Data set of crystals of three elements: maximum zone-centre phonon frequency without LO shift, Young's modulus and bulk modulus

The maximum zone-centre phonon frequency without LO shift, Young's modulus and bulk modulus listed here for 20 crystals of three elements are calculated values. We obtained them with AM05 in SIESTA.

| crystal | max. phonon at Γ, no LO shift (cm⁻¹) | Young's modulus (GPa) | bulk modulus (GPa) |
|---|---|---|---|
| MgSn2Bi2 (R-3m) | 163.3 | 48.8 | 43.1 |
| Cd2TeSe (P3m1) | 177.8 | 36.9 | 46.2 |
| Pb3SeS2 (P-3m1) | 227.6 | 79.3 | 54.4 |
| Ge3SeS2 (P-3m1) | 252.2 | 116.8 | 64.8 |
| Hg4Se3S (P3m1) | 258.0 | 35.1 | 53.3 |
| Hg3SeS2 (Imm2) | 305.2 | 53.0 | 69.7 |
| NbNiSi (half-Heusler) | 315.2 | 209.4 | 192.4 |
| TaNiSi (half-Heusler) | 318.7 | 216.6 | 207.3 |
| CaClF (P4/nmm) | 336.8 | 72.2 | 55.2 |
| Zn6Se5S (P3m1) | 339.1 | 67.9 | 71.8 |
| VCoSi (half-Heusler) | 382.1 | 276.5 | 204.1 |
| Y3InN (Pm-3m) | 413.6 | 164.8 | 91.1 |
| BaSnO3 (cubic perovskite) | 611.0 | 229.9 | 131.4 |
| TaNbC2 (P4/mmm) | 619.4 | 527.5 | 338.0 |
| MgSnN2 (R3m) | 654.1 | 133.9 | 113.2 |
| WMoN2 (P3m1) | 754.6 | 205.9 | 302.9 |
| TiSiO4 (I-4m2) | 802.7 | 240.0 | 209.9 |
| TiHgN2 (P3m1) | 824.3 | 85.3 | 135.8 |
| TiSiO4 (Cmmm) | 853.2 | 365.1 | 253.4 |
| VMoH (Cm) | 1574.7 | 247.5 | 238.9 |

Across the table, a higher Young's modulus tends to go with a higher bulk modulus. VCoSi and WMoN2 go against this tendency. VCoSi has the higher Young's modulus of the two (276.5 GPa against 205.9 GPa), yet its bulk modulus (204.1 GPa) is lower than that of WMoN2 (302.9 GPa).

The same happens for Pb3SeS2 and Hg3SeS2. Although Pb3SeS2 has a higher Young's modulus (79.3 GPa, against 53.0 GPa for Hg3SeS2), its bulk modulus is lower, at 54.4 GPa compared with 69.7 GPa. Of the crystals in the table, 6 contain selenium. Their Young's modulus averages 64.8 GPa, while the other crystals average 216.0 GPa. The highest Young's modulus here is that of TaNbC2, 527.5 GPa, and the lowest is that of Hg4Se3S, 35.1 GPa.